**Calculated band gap, minimum optical phonon frequency and mean nearest-neighbour distance for crystals of space group R3m**

The table lists 6 crystals of space group R3m together with their band gap, minimum optical phonon frequency and mean nearest-neighbour distance, as calculated with PBEsol in VASP.

| crystal | band gap (eV) | min. optical phonon at Γ (cm⁻¹) | mean nearest-neighbour distance (Å) |
|---|---|---|---|
| Al4InN5 | 1.32 | 79 | 1.9065 |
| CsSe3Cl | 1.11 | −55 | 2.6671 |
| Al4PN3 | 0.00 | 95 | 1.9459 |
| HgNO3 | 0.00 | 84 | 1.5632 |
| In5Sb3AsP | 0.00 | 24 | 2.6836 |
| RbO3F | 2.35 | −162 | 1.8699 |

Where the band gap is larger, the minimum optical phonon frequency is usually lower. A case that breaks the pattern is Al4InN5 next to CsSe3Cl. Its band gap is larger, 1.32 eV compared with 1.11 eV, and still its minimum optical phonon frequency is higher, 79 cm⁻¹ compared with −55 cm⁻¹. Keep in mind that PBEsol usually gives band gaps below the measured values. Where the table gives a negative frequency, the frequency is really imaginary, so that structure is not stable in the form shown.